Calculations with PBEsol in the unnamed plane-wave code gave the change in volume per atom and distance to the site's neighbours of 13 point defects in crystals that contain hafnium, which are listed in the table.

\begin{tabular}{lrrrr}
\hline
crystal & crystal structure & defect & change in volume (\%) & mean distance to neighbours (Å) \\
\hline
HfO2 & Pca2\_1 & Ti-doped, cell of 24 atoms & -1.7 & 2.08 \\
ZrHf3O8 & Pmm2 & 12.5\% N & 1.1 & 2.10 \\
Hf8C5 & R-3m & 3.12\% Ta & -0.4 & 2.17 \\
Hf2Ti3C2N3 & R3m & Ta-doped, cell of 40 atoms & -0.5 & 2.20 \\
Hf3Nb5N8 & Pmm2 & C-doped, cell of 32 atoms & 0.3 & 2.21 \\
HfTi3N4 & C2/m & 12.5\% O & 0.4 & 2.23 \\
HfTi4N5 & R-3m & 20\% O & 0.3 & 2.24 \\
HfTaCN & Cm & Zr-doped, cell of 24 atoms & 0.3 & 2.28 \\
Hf2CN & R-3m & 12.5\% P & 2.6 & 2.41 \\
Hf3Si2 & P4/mbm & 2.78\% Nb & -0.5 & 2.71 \\
HfTiSi4 & F222 & Zr-doped, cell of 36 atoms & 0.3 & 2.74 \\
HfCoPt6 & P4/mmm & Au-doped, cell of 32 atoms & 1.2 & 2.80 \\
HfNi2 & cubic Laves & Ti-doped, cell of 24 atoms & -1.1 & 2.83 \\
\hline
\end{tabular}

The largest change in volume per atom in the table belonged to Hf2CN with 12.5% P (2.6 %), the smallest to Ti-doped HfO2 (-1.7 %). The table showed no evident trend linking the change in volume per atom to the distance to the site's neighbours.